Bulk modulus, formation energy and elastic constant C44 across crystals that contain carbon

The table lists bulk modulus, formation energy and elastic constant C44 for 10 crystals that contain carbon. All values were calculated with LDA in VASP.

| crystal | bulk modulus (GPa) | formation energy (eV/atom) | C44 (GPa) |
|---|---|---|---|
| SnC (zinc blende) | 142.54 | 0.78 | 123.57 |
| RbC8 (P6/mmm) | 115.18 | −0.06 | 4.63 |
| TiC (zinc blende) | 181.20 | −0.12 | 55.98 |
| TaC (P-62m) | 289.27 | −0.12 | 147.17 |
| TiSi3C4 (P3m1) | 211.03 | −0.16 | 52.51 |
| WC (WC type) | 422.90 | −0.24 | 326.82 |
| TaMoC2 (P-6m2) | 351.59 | −0.24 | 175.70 |
| HfC (zinc blende) | 173.41 | −0.27 | 53.92 |
| Nb2Cr2CN (P4mm) | 314.80 | −0.72 | 126.19 |
| TiC (rock salt) | 280.51 | −0.93 | 175.72 |

- Sorting by elastic constant C44 roughly sorts by bulk modulus too. The crystals with a higher elastic constant C44 mostly show a higher bulk modulus.
- SnC goes against this trend. Its elastic constant C44 is higher than that of TiSi3C4, 123.57 GPa against 52.51 GPa. Yet its bulk modulus is lower, 142.54 GPa against 211.03 GPa.
- At the top of the bulk modulus range is WC, with 422.90 GPa. At the bottom is RbC8, with 115.18 GPa.